# Density of states near the Fermi level, distance to the site's neighbours and change in volume per atom of germanium-doped crystals

In this experiment 10 germanium-doped crystals were calculated with PBE in GPAW 26.7.0, and their density of states near the Fermi level, distance to the site's neighbours and change in volume per atom are set out below.

```
crystal     crystal structure                      defect  DOS within 0.4 eV of the Fermi level (states/eV per atom)  mean distance to neighbours (Å)  change in volume (%)
La6GaAs                P4/mmm  Ge-doped, cell of 32 atoms                                                       1.19                             3.46                 0.348
NiAsSe                  P2_13  Ge-doped, cell of 24 atoms                                                       0.49                             2.46                -0.245
AlMo3                   Pm-3n  Ge-doped, cell of 32 atoms                                                       0.47                             2.78                -0.047
TiAl6W                   C2/m  Ge-doped, cell of 24 atoms                                                       0.35                             2.82                 0.097
Ta6AlSiC4               P-6m2  Ge-doped, cell of 48 atoms                                                       0.33                             2.73                 0.271
AlW2Si3                  P4mm  Ge-doped, cell of 24 atoms                                                       0.33                             2.71                 0.698
Li4Ga2PdPt                R3m  Ge-doped, cell of 32 atoms                                                       0.33                             2.61                -0.199
AlCu                  WC type  Ge-doped, cell of 36 atoms                                                       0.26                             2.73                 0.614
W3MoSi8                  Pmmm  Ge-doped, cell of 24 atoms                                                       0.15                             2.66                 0.775
AlInB2P4                  R3m  Ge-doped, cell of 32 atoms                                                       0.11                             2.43                 3.737
```

Sorting the table by change in volume per atom shows the density of states near the Fermi level decreasing for the most part. Ge-doped La6GaAs and Ge-doped Li4Ga2PdPt do not fit the pattern. With 0.348 %, Ge-doped La6GaAs has a larger change in volume per atom than Ge-doped Li4Ga2PdPt with -0.199 %, yet the density of states near the Fermi level of Ge-doped La6GaAs (1.19 states/eV per atom) is higher than that of Ge-doped Li4Ga2PdPt (0.33 states/eV per atom). Of the crystals in the table, Ge-doped AlInB2P4 has the largest change in volume per atom, at 3.737 %, and Ge-doped NiAsSe the smallest, at -0.245 %.